### Computed ionisation energy, mean nearest-neighbour distance and minimum direct gap of films that contain copper

Below you will find ionisation energy, mean nearest-neighbour distance and minimum direct gap of 9 films that contain copper. The numbers come from PBEsol calculations run in GPAW 26.7.0.

| crystal | crystal structure | film | ionisation energy (eV) | mean nearest-neighbour distance (Å) | minimum direct gap (eV) |
|---|---|---|---|---|---|
| NbCuO3(11-20) | R-3c | 5.1 Å | 5.8 | 1.863 | 1.8 |
| GaCu2BSe4(100) | I-4 | 10.8 Å | 5.3 | 2.166 | 0.4 |
| TiCu4S4(001) | I-42m | 5.2 Å | 5.0 | 2.192 | 1.1 |
| InCuSeS(010) | Cc | 11.9 Å | 5.1 | 2.338 | 0.5 |
| GaCuSe2(110) | I-42d | 3.9 Å | 5.6 | 2.349 | 1.9 |
| CuAgSnSe3(010) | Cm | 4.1 Å | 5.1 | 2.398 | 0.6 |
| Cu2GeTe3(100) | Imm2 | 4.3 Å | 4.6 | 2.495 | 0.5 |
| CuI(10-10) | wurtzite | 14.5 Å | 4.6 | 2.547 | 1.4 |
| YCuTe2(11-20) | P3m1 | 6.4 Å | 4.7 | 2.646 | 0.9 |

For mean nearest-neighbour distance, the range runs from 1.863 Å for NbCuO3(11-20) up to 2.646 Å for YCuTe2(11-20). In most cases a larger mean nearest-neighbour distance goes along with a lower ionisation energy. Compare GaCuSe2(110) with TiCu4S4(001): GaCuSe2(110) has the larger mean nearest-neighbour distance, 2.349 Å against 2.192 Å, and still its ionisation energy is higher, 5.6 eV against 5.0 eV.